The table below lists the volume per atom, density and formation energy of 8 crystals that contain cadmium, calculated with PBEsol+D3 in SIESTA 5.4.2. No calculation is needed for the mean atomic mass, which is determined by the formula.

| crystal | mean atomic mass (u) | volume per atom (Å³) | density (g/cm³) | formation energy (eV/atom) |
|---|---|---|---|---|
| Ca2MgCdI2N2 (Cmm2) | 62.3 | 25.10 | 4.125 | -0.9542 |
| Mg3Cd4Te6Se (Cm) | 97.7 | 31.71 | 5.114 | -0.4981 |
| CdCu2SnS4 (I-42m) | 60.8 | 20.53 | 4.918 | -0.4991 |
| ZnCd5SeS5 (P31m) | 72.2 | 23.83 | 5.033 | -0.6950 |
| BaSrCd4P4 (C2/m) | 79.8 | 23.44 | 5.657 | -0.6465 |
| Cd5Te4Se (I-4) | 115.1 | 32.13 | 5.951 | -0.3112 |
| MgCdTe2 (I-42d) | 98.0 | 33.40 | 4.872 | -0.5381 |
| Cd5HgSeS5 (P31m) | 83.5 | 24.85 | 5.580 | -0.6234 |

On the whole, the volume per atom follows the mean atomic mass, with a higher mean atomic mass usually accompanied by a larger volume per atom. This does not hold for BaSrCd4P4 and Ca2MgCdI2N2. The mean atomic mass of BaSrCd4P4 is higher (79.8 u against 62.3 u), while its volume per atom is smaller (23.44 Å³ against 25.10 Å³).

Among these crystals, the largest volume per atom belongs to MgCdTe2, at 33.40 Å³, and the smallest to CdCu2SnS4, at 20.53 Å³. The 3 crystals that contain tellurium have a mean volume per atom of 32.41 Å³, while the others average 23.55 Å³.